**Table of calculated substitution energy, distance to the site's neighbours and change in volume per atom for antimony-doped crystals**

Listed below are 11 antimony-doped crystals together with their substitution energy, distance to the site's neighbours and change in volume per atom. Each value is the result of an r2SCAN+D3(BJ) calculation performed in VASP.

| crystal | crystal structure | defect | substitution energy (eV) | mean distance to neighbours (Å) | change in volume (%) |
|---|---|---|---|---|---|
| W2Se3S | P3m1 | Sb-doped, cell of 24 atoms | 4.7 | 2.6100 | 4.2 |
| WMoTeS3 | P3m1 | Sb-doped, cell of 24 atoms | 4.6 | 2.5684 | 4.0 |
| TaWSe2S2 | P-6m2 | Sb-doped, cell of 24 atoms | 2.3 | 2.7773 | 1.2 |
| In2SeS | Pm | Sb-doped, cell of 32 atoms | 2.2 | 2.7609 | 1.6 |
| Mo2SeS3 | P-3m1 | Sb-doped, cell of 36 atoms | 2.2 | 2.7846 | 0.7 |
| WMoSe2S2 | P3m1 | Sb-doped, cell of 24 atoms | 2.1 | 2.7656 | 1.2 |
| NbSe2 | P-6m2 | Sb-doped, cell of 36 atoms | 2.1 | 2.8530 | 0.0 |
| TiMoSe2S2 | P3m1 | Sb-doped, cell of 24 atoms | 1.8 | 2.9499 | 0.9 |
| Sn4SeS7 | Pm | Sb-doped, cell of 24 atoms | 1.1 | 2.6470 | 0.4 |
| Mo2TeSe2S | P3m1 | Sb-doped, cell of 36 atoms | 0.9 | 2.7615 | −0.3 |
| BiS2 | C2/m | Sb-doped, cell of 36 atoms | 0.3 | 2.7100 | −0.1 |

There is a general tendency for the substitution energy to be higher in crystals with a larger change in volume per atom. One departure from the trend concerns Sb-doped WMoSe2S2 and Sb-doped Mo2SeS3. With a change in volume per atom of 1.2 %, Sb-doped WMoSe2S2 lies above Sb-doped Mo2SeS3 at 0.7 %, but its substitution energy, 2.1 eV, is lower than that of Sb-doped Mo2SeS3, 2.2 eV. The largest change in volume per atom in the table belongs to Sb-doped W2Se3S (4.2 %), the smallest to Sb-doped Mo2TeSe2S (−0.3 %). Dividing the table into the 4 crystals that contain tungsten and the remainder gives mean changes in volume per atom of 2.6 % and 0.5 %, respectively.

The defects are neutral, and each energy is referenced to the pure elements as the source or sink of the exchanged atoms.